**Crystals that contain nickel: calculated Fermi velocities**

The table lists the Fermi velocities of 7 crystals that contain nickel, as calculated with PW91 in Elk. Prior to these calculations, all structures were relaxed with PBE. The mean atomic mass in the table is not a result of the calculations but follows from the formula.

| crystal | structure | mean Fermi velocity (×10⁵ m/s) | mean atomic mass (u) |
|---|---|---|---|
| NiRu | R-3m | 3.5 | 79.9 |
| AlNiCu | half-Heusler | 6.9 | 49.7 |
| NiSi | P6_3/mmc | 6.8 | 43.4 |
| NiSi | NiAs type | 7.0 | 43.4 |
| NiSi | rock salt | 8.0 | 43.4 |
| NiSi | CsCl type | 6.9 | 43.4 |
| NiB | Cmcm | 4.7 | 34.8 |

The lowest Fermi velocity was calculated for NiRu and the highest for NiSi (rock salt), with values of 3.5 ×10⁵ m/s and 8.0 ×10⁵ m/s respectively. No clear relation between the mean atomic mass and the Fermi velocity is seen in this table.